## Computed density, maximum zone-centre phonon frequency without LO shift, minimum optical phonon frequency and volume per atom for a set of crystals that contain oxygen

The following table gives 11 crystals that contain oxygen together with their density, maximum zone-centre phonon frequency without LO shift, minimum optical phonon frequency and volume per atom, as obtained from PET-MAD-S 1.6 calculations run in UPET.

```
crystal           density (g/cm³)  max. phonon at Γ, no LO shift (cm⁻¹)  min. optical phonon at Γ (cm⁻¹)  volume per atom (Å³)
MgCO3 (R-3c)                 3.02                                1440.9                            211.9                 9.281
Si2As2O (Cmc2_1)             3.62                                 894.9                             74.9                20.357
ZrSiO4 (P2/c)                4.54                                 942.8                             46.9                11.177
YAlO3 (R-3c)                 5.38                                 774.5                             61.0                10.121
ZrWGe4O8 (P2/m)              5.72                                 651.7                             75.0                14.386
ZrHfTi2O8 (Cmm2)             5.92                                 795.6                             34.1                11.535
Ba2ZrTiO6 (P4mm)             6.07                                 740.8                             92.5                13.936
CdO2 (Pa-3)                  6.41                                 903.0                             85.9                12.461
LaAlO3 (I4/mcm)              6.58                                 773.8                            -49.0                10.795
SnO2 (fluorite)              7.65                                 545.7                            310.0                10.898
CoPtO2 (R-3m)               11.65                                 715.4                            152.8                10.195
```

MgCO3 stands out with the highest maximum zone-centre phonon frequency without LO shift in the table (1440.9 cm⁻¹), while the lowest maximum zone-centre phonon frequency without LO shift belongs to SnO2 (545.7 cm⁻¹). The maximum zone-centre phonon frequency without LO shift runs against the density here. In most pairs of crystals, the one with the higher density has the lower maximum zone-centre phonon frequency without LO shift. Not every pair follows this pattern. Compare CdO2 and YAlO3: CdO2 has the higher density, 6.41 g/cm³ to 5.38 g/cm³, and still its maximum zone-centre phonon frequency without LO shift, 903.0 cm⁻¹, is higher than the 774.5 cm⁻¹ of YAlO3. LaAlO3 and ZrWGe4O8 likewise do not follow this pattern. With 6.58 g/cm³, LaAlO3 has a higher density than ZrWGe4O8, which has 5.72 g/cm³, but the maximum zone-centre phonon frequency without LO shift of LaAlO3 (773.8 cm⁻¹) is higher than that of ZrWGe4O8 (651.7 cm⁻¹). In the table of phonon frequencies, a negative entry is how an imaginary frequency is usually written. An imaginary frequency means that the structure is not stable in this form.